### On the formation energy and Debye temperature of crystals that contain aluminium

The following table holds calculated formation energy and Debye temperature for 9 crystals that contain aluminium. The calculations used PET-OMAD-S and were run in UPET 0.3.1.

| crystal | structure | formation energy (eV/atom) | elastic Debye temperature (K) |
|---|---|---|---|
| CaLiAlAg | F-43m | −0.163 | 213 |
| Al3In2SbAs4 | Cm | −0.273 | 278 |
| Al3GaAu2 | Pn-3m | −0.385 | 237 |
| NbAl2Ru3 | P-3m1 | −0.658 | 487 |
| Al2Ru | Fddd | −0.687 | 541 |
| TiNbAl2Ru4 | P4/mmm | −0.723 | 488 |
| Al3GaB2N6 | Cm | −0.954 | 779 |
| Zr3AlN | Cmcm | −1.085 | 451 |
| YSc2AlN4 | Cmme | −1.663 | 802 |

With −0.163 eV/atom, CaLiAlAg has the highest formation energy of all, while the formation energy of YSc2AlN4, −1.663 eV/atom, is the lowest in the table. As a tendency, the formation energy is lower in those crystals whose Debye temperature is higher. Compare Al2Ru and Zr3AlN: the first has the higher Debye temperature, 541 K against 451 K, but its formation energy is higher, −0.687 eV/atom against −1.085 eV/atom. Taking the 3 crystals that contain nitrogen as a group, their mean formation energy is −1.234 eV/atom, against −0.482 eV/atom for all others.